**Computed gap between filled and empty levels and maximum shift of a host atom of selected point defects in crystals that contain carbon**

For 15 point defects in crystals that contain carbon, the gap between filled and empty levels and maximum shift of a host atom were calculated with PBEsol, using VASP, and are summarised in the table.

```
crystal   crystal structure                                                                                     defect  gap between filled and empty levels (eV)  max. shift of a host atom (Å)
SiC                  P6_3mc                                           C-on-Si antisite (site 2 of 3), cell of 48 atoms                                     1.716                            0.2
Al2TeC                  R3m                                                          Te interstitial, cell of 29 atoms                                     0.056                            1.8
Si4SnC5                 R3m                                                           H interstitial, cell of 41 atoms                                     0.000                            0.3
BaC2S2N2               C2/c                                                                C vacancy, cell of 27 atoms                                     1.065                            1.1
GeSiC2                 P3m1  Si-on-Ge antisite (site 1 of 2), −1% biaxial strain in the (0001) plane, cell of 32 atoms                                     1.574                            0.1
CdCO3                  R-3c                                                                O vacancy, cell of 29 atoms                                     2.570                            0.6
Si3SnC4                  Cm                                          Sn-on-Si antisite (site 1 of 3), cell of 32 atoms                                     1.917                            0.2
Al4C3                  R-3m                                                  C vacancy (6-fold site), cell of 27 atoms                                     0.000                            0.0
TiSiC2                 P3m1         C vacancy (next to 4 Ti), +2% biaxial strain in the (0001) plane, cell of 31 atoms                                     0.000                            0.1
Si4GeC3              P6_3mc                                                         Si-on-C antisite, cell of 32 atoms                                     0.000                            0.4
B4C                    R-3m                                                  C vacancy (2-fold site), cell of 29 atoms                                     0.358                            0.2
HfSiC2                 P3m1                                                 Si vacancy (site 2 of 3), cell of 35 atoms                                     0.000                            0.5
C                   diamond                                                                C vacancy, cell of 31 atoms                                     0.000                            0.1
Si5SnC6                  C2                                           Si-on-C antisite (site 3 of 3), cell of 36 atoms                                     0.749                            0.3
Si7Sn2C                  Cm                                                 Sn vacancy (site 2 of 2), cell of 29 atoms                                     0.000                            1.3
```

The maximum shift of a host atom is largest for the Te interstitial in Al2TeC, with 1.8 Å, and smallest for the C vacancy in Al4C3, with 0.0 Å. The gap between filled and empty levels and the maximum shift of a host atom do not appear to be related in any clear way here.